Results for point defects in crystals that contain ruthenium: density of states near the Fermi level and change in volume per atom

Using VASP at the r2SCAN level, I obtained the density of states near the Fermi level and change in volume per atom of 8 point defects in crystals that contain ruthenium, as listed below.

| crystal | crystal structure | defect | DOS within 0.4 eV of the Fermi level (states/eV per atom) | change in volume (%) |
|---|---|---|---|---|
| Ru3Mo | P6_3/mmc | 16.7% V | 1.0 | -0.603 |
| RuMo | WC type | W-doped, cell of 36 atoms | 0.9 | 0.077 |
| Y2CoRu3 | R-3m | 12.5% Hf | 0.9 | -1.305 |
| Ta2NbRu3 | P4/mmm | Sn-doped, cell of 24 atoms | 0.9 | -0.458 |
| Ru6WMo | P-6m2 | 8.33% Ag | 0.8 | 1.111 |
| RuSn2 | I4/mcm | Pt-doped, cell of 24 atoms | 0.5 | 0.626 |
| RuWO4 | Cmmm | 6.25% P | 0.3 | 4.465 |
| Al2PtRu | Heusler | 12.5% Ga | 0.3 | 0.433 |

Crystals with a higher density of states near the Fermi level mostly have a smaller change in volume per atom. Not every pair follows this. For Ru6WMo with 8.33% Ag the density of states near the Fermi level is 0.8 states/eV per atom and for Al2PtRu with 12.5% Ga it is 0.3 states/eV per atom, so Ru6WMo with 8.33% Ag has the higher density of states near the Fermi level, yet the change in volume per atom of Ru6WMo with 8.33% Ag, 1.111 %, is larger than that of Al2PtRu with 12.5% Ga, 0.433 %. I find the largest change in volume per atom for RuWO4 with 6.25% P (4.465 %) and the smallest for Y2CoRu3 with 12.5% Hf (-1.305 %).